We calculated the density and minimum direct gap of 11 crystals that contain lithium. The method was revTPSS. The calculations ran in VASP.

| crystal | structure | density (g/cm³) | minimum direct gap (eV) |
|---|---|---|---|
| Li2ZrTeO6 | R3 | 5.056 | 3.56 |
| Li2O | Pn-3m | 1.380 | 3.22 |
| Li2TiTeO6 | R3 | 4.746 | 2.94 |
| Li3Sb | Fm-3m | 3.471 | 2.79 |
| Li2SnTeO6 | R3 | 5.634 | 2.20 |
| Li2TaVO6 | R-3 | 5.670 | 1.56 |
| LiCoO2 | R-3m | 5.086 | 1.39 |
| CsLiSO | P3m1 | 3.005 | 1.24 |
| Li2NbBiO6 | Fm-3m | 5.099 | 0.96 |
| Li2NbVO6 | Fm-3m | 3.677 | 0.61 |
| NaLiSO | P3m1 | 1.936 | 0.42 |

No crystal in the table has a minimum direct gap above that of Li2ZrTeO6, which is 3.56 eV. No crystal has one below that of NaLiSO, which is 0.42 eV. The density does not tell us much about the minimum direct gap here. Take the 3 crystals that contain tellurium. Their minimum direct gaps average 2.90 eV. The remaining crystals average 1.52 eV.